### A table of effective hole mass, heat capacity at 300 K, Grüneisen parameter and elastic constant C11 for crystals of space group I-4m2

Here are the effective hole mass, heat capacity at 300 K, Grüneisen parameter and elastic constant C11 I calculated for 12 crystals of space group I-4m2, using PBEsol as implemented in VASP.

```
crystal     hole mass (mₑ)  isobaric heat capacity at 300 K (J/(K·mol of atoms))  Grüneisen parameter at 300 K  C11 (GPa)
MgCd2Te3              0.23                                                  24.1                          0.50       61.8
AlGa2Sb3              0.06                                                  23.5                          0.66       98.1
BeCd2Te2S             0.24                                                  23.0                          0.70       85.2
GaIn2AsP2             0.08                                                  22.9                          0.65      119.9
Al2GaSbAs2            0.15                                                  22.8                          0.60      118.2
AlGa2SbP2             0.16                                                  22.3                          0.64      138.2
AlIn4P5               0.17                                                  22.3                          0.48      125.0
AlGa2P3               0.25                                                  21.5                          0.62      162.5
Al2GaP3               0.30                                                  21.1                          0.53      159.9
AlGa2P2N              0.26                                                  20.7                          0.78      195.3
AlGa2N3               0.46                                                  17.0                          0.82      376.6
TiSi2C3               0.71                                                  15.5                          0.61      405.9
```

No crystal in the table has an elastic constant C11 above that of TiSi2C3, which is 405.9 GPa, or below that of MgCd2Te3, which is 61.8 GPa. The heat capacity at 300 K and the elastic constant C11 broadly run against each other here, so that a higher heat capacity at 300 K usually comes with a lower elastic constant C11. Not every pair fits, though. AlGa2Sb3 has a heat capacity at 300 K of 23.5 J/(K·mol of atoms) and BeCd2Te2S one of 23.0 J/(K·mol of atoms), so AlGa2Sb3 is the one with the higher heat capacity at 300 K, and still its elastic constant C11 of 98.1 GPa is higher than the 85.2 GPa of BeCd2Te2S.